### Point defects in crystals that contain indium, substitution energy and distance to the site's neighbours

The table holds the substitution energy and distance to the site's neighbours of 9 point defects in crystals that contain indium. All values are my own calculations with r2SCAN+D3(BJ), run in VASP 6.6.1.

| crystal | crystal structure | defect | substitution energy (eV) | mean distance to neighbours (Å) |
|---|---|---|---|---|
| GaInSeS | R3m | N-doped, cell of 32 atoms | 2.85 | 2.139 |
| In2TeSe | P6_3mc | Si-doped, cell of 32 atoms | 1.98 | 2.429 |
| GaIn3Te2Se2 | P3m1 | Bi-doped, cell of 32 atoms | 1.47 | 2.905 |
| GaInTeSe | R3m | Sb-doped, cell of 28 atoms | 1.23 | 2.611 |
| InSbTe2Se | R3m | As-doped, cell of 35 atoms | 0.95 | 3.013 |
| Ga3InS4 | P3m1 | Cl-doped, cell of 32 atoms | 0.64 | 2.727 |
| Ga3InSe4 | P3m1 | Te-doped, cell of 32 atoms | 0.56 | 2.631 |
| GaIn3Se4 | P3m1 | Zn-doped, cell of 32 atoms | 0.47 | 2.523 |
| Zn3In2S6 | P3m1 | Li-doped, cell of 33 atoms | -1.09 | 2.373 |

Knowing the distance to the site's neighbours of a crystal in this table tells me little about its substitution energy. Of all entries, As-doped InSbTe2Se comes out with the largest distance to the site's neighbours (3.013 Å), while N-doped GaInSeS has the smallest (2.139 Å).